### Effective electron mass, minimum direct gap and formation energy of crystals of space group P4/mmm

We calculate the effective electron mass, minimum direct gap and formation energy of 6 crystals of space group P4/mmm. We use HSE06 and run the calculations in VASP. The table below shows the results. Mean atomic mass is a property of the formula. It is not an output of the calculations.

| crystal | electron mass (mₑ) | mean atomic mass (u) | minimum direct gap (eV) | formation energy (eV/atom) |
|---|---|---|---|---|
| CsRbPb2Br6 | 0.2 | 111.22 | 2.3 | -1.421 |
| NaSr2AuO4 | 0.6 | 57.40 | 3.2 | -1.822 |
| Sr2LiAuO4 | 0.9 | 55.39 | 3.0 | -1.917 |
| KMg4As2P | 0.4 | 39.64 | 2.0 | -0.745 |
| NaMg4As2P | 0.4 | 37.63 | 1.7 | -0.660 |
| SrMgO2 | 0.3 | 35.98 | 3.5 | -2.425 |

The formation energy neither rises nor falls in any clear way with the effective electron mass here.

We cannot tell from these calculations whether all the crystals can be made. Some of them are so far only on paper.